Crystals of space group P2_1/c: shear modulus, bulk modulus and longitudinal speed of sound

UPET 0.3.1 was used with PET-OMat-S to calculate the shear modulus, bulk modulus and longitudinal speed of sound of the 9 crystals of space group P2_1/c tabulated below. The mean atomic mass is not a calculated result. It follows directly from the chemical formula.

| crystal | shear modulus (GPa) | bulk modulus (GPa) | longitudinal speed of sound (km/s) | mean atomic mass (u) |
|---|---|---|---|---|
| IrMoO4 | 85 | 221.5 | 6.27 | 59 |
| GaIr2Ge | 62 | 172.2 | 4.25 | 132 |
| Pd2SiGe | 45 | 129.7 | 4.81 | 78 |
| MgAs2P2 | 25 | 48.0 | 4.78 | 47 |
| BaPbS2 | 15 | 27.8 | 2.99 | 102 |
| Mn2AsP | 95 | 156.4 | 6.43 | 54 |
| TiO2 | 80 | 143.9 | 7.52 | 27 |
| ZrO2 | 82 | 191.4 | 7.28 | 41 |
| HfO2 | 98 | 208.1 | 5.82 | 70 |

Crystals with a higher mean atomic mass generally have a lower longitudinal speed of sound, although the pattern is not without exceptions. One counter-example is IrMoO4, whose mean atomic mass of 59 u is higher than the 47 u of MgAs2P2. Even so, its longitudinal speed of sound is higher, at 6.27 km/s compared with 4.78 km/s.